## Computed values of elastic constant C13, elastic constant C11 and elastic constant C44 for crystals that contain silicon

Using GFN1-xTB in tblite, the elastic constant C13, elastic constant C11 and elastic constant C44 were calculated for 8 crystals that contain silicon, and these values make up the table below. The mean atomic mass is included for comparison, and it is obtained from the chemical formula rather than from the calculations.

```
crystal           C13 (GPa)  mean atomic mass (u)  C11 (GPa)  C44 (GPa)
SiGe3C2 (P3m1)         12.8                    45     159.76        1.2
Si7Ge2Sn7 (P3m1)       44.6                    73      72.37       12.1
Si6Ge9Sn (P3m1)        41.4                    59     115.63       27.8
Si9Sn2C (P3)           58.2                    42     161.44       34.6
Si4Ge5Sn (I-4)         58.8                    59     118.41       44.8
ZrSi5C6 (P31m)        103.8                    25     310.64       71.7
Si2PbN4 (R3m)          82.7                    46     328.39      113.0
Si5GeN8 (R-3m)        107.2                    23     478.08      161.3
```

In most cases, the crystals with a higher elastic constant C13 are also the ones whose elastic constant C44 is higher, so the two properties tend to rise together. One exception can be seen when comparing Si7Ge2Sn7 with Si6Ge9Sn. Although Si7Ge2Sn7 has the higher elastic constant C13 (44.6 GPa against 41.4 GPa), its elastic constant C44 of 12.1 GPa is lower than that of Si6Ge9Sn, which is 27.8 GPa. The mean elastic constant C13 of the other crystals is 81.6 GPa, while the 5 that contain germanium reach a mean of 53.0 GPa.